Data set on films with (11-20) faces, with electron affinity, band gap, mean nearest-neighbour distance and ionisation energy

This entry records electron affinity, band gap, mean nearest-neighbour distance and ionisation energy of 11 films with (11-20) faces. The values were calculated with PBEsol, using GPAW 26.7.0.

```
crystal	crystal structure	film	electron affinity (eV)	band gap (eV)	mean nearest-neighbour distance (Å)	ionisation energy (eV)
AlCoO3(11-20)	R-3	9.6 Å	5.7	0.234	1.84	5.9
ZnSiN2(11-20)	R-3m	8.5 Å	4.0	1.314	1.85	5.3
Rb2PdC2(11-20)	P-3m1	8.0 Å	1.8	0.939	2.08	2.8
AlBAs2(11-20)	R3m	9.2 Å	4.6	0.337	2.15	4.9
InCuTeS(11-20)	R3m	8.4 Å	4.7	0.176	2.40	4.9
AlInBiP(11-20)	R3m	4.3 Å	3.6	1.446	2.46	5.0
AlTlSeS(11-20)	R3m	3.7 Å	4.1	1.707	2.53	5.8
KZnP(11-20)	P6_3/mmc	8.1 Å	2.4	1.429	2.54	3.8
CaAl2Si2(11-20)	–	8 Å, Ca at the surface	3.6	0.346	2.57	3.9
TlBiS2(11-20)	R-3m	4.1 Å	3.1	1.854	2.66	5.0
Ca2TeSe(11-20)	R3m	4.7 Å	2.9	2.554	2.78	5.4
```

At the top of the range in mean nearest-neighbour distance stood Ca2TeSe(11-20) with 2.78 Å, and at the bottom AlCoO3(11-20) with 1.84 Å. Where the band gap was larger, the mean nearest-neighbour distance was mostly larger too. Against this tendency, ZnSiN2(11-20) had a larger band gap than InCuTeS(11-20) (1.314 eV and 0.176 eV) but a smaller mean nearest-neighbour distance (1.85 Å and 2.40 Å). A further case was recorded for AlInBiP(11-20) and CaAl2Si2(11-20). Of the two, AlInBiP(11-20) had the larger band gap, at 1.446 eV against 0.346 eV. Its mean nearest-neighbour distance, however, was smaller: 2.46 Å for AlInBiP(11-20) against 2.57 Å for CaAl2Si2(11-20).